Crystals with the cubic perovskite structure that contain selenium compared by density of states near the Fermi level, lattice parameter a and density

This table gives density of states near the Fermi level, lattice parameter a and density for 6 crystals with the cubic perovskite structure that contain selenium. None of these values are measured. They come from r2SCAN calculations carried out in GPAW. The mean atomic mass in the table is not a result of the calculations. It follows directly from the formula.

```
crystal  DOS within 0.2 eV of the Fermi level (states/eV per atom)  mean atomic mass (u)  a (Å)  density (g/cm³)
CsNbSe3                                                      0.436                    93  5.159              5.6
KTaSe3                                                       0.386                    91  5.084              5.8
SrSnSe3                                                      0.479                    89  5.276              5.0
LaAlSe3                                                      0.155                    81  4.928              5.6
SrGeSe3                                                      0.513                    79  5.060              5.1
KNbSe3                                                       0.451                    74  5.095              4.6
```

The density ranges from 4.6 g/cm³ for KNbSe3 to 5.8 g/cm³ for KTaSe3. The density and the mean atomic mass tend to go together in this table: a higher density usually comes with a higher mean atomic mass.

The trend does not hold for KTaSe3 and CsNbSe3. The density is 5.8 g/cm³ for KTaSe3 and 5.6 g/cm³ for CsNbSe3, while the mean atomic mass is 91 u and 93 u respectively, so the mean atomic mass of KTaSe3 is lower. CsNbSe3 has the heavier atoms, yet it is the less dense of the two. This is because its volume per atom is larger, 27.465 Å³ compared with 26.279 Å³ for KTaSe3, which more than offsets the higher mass.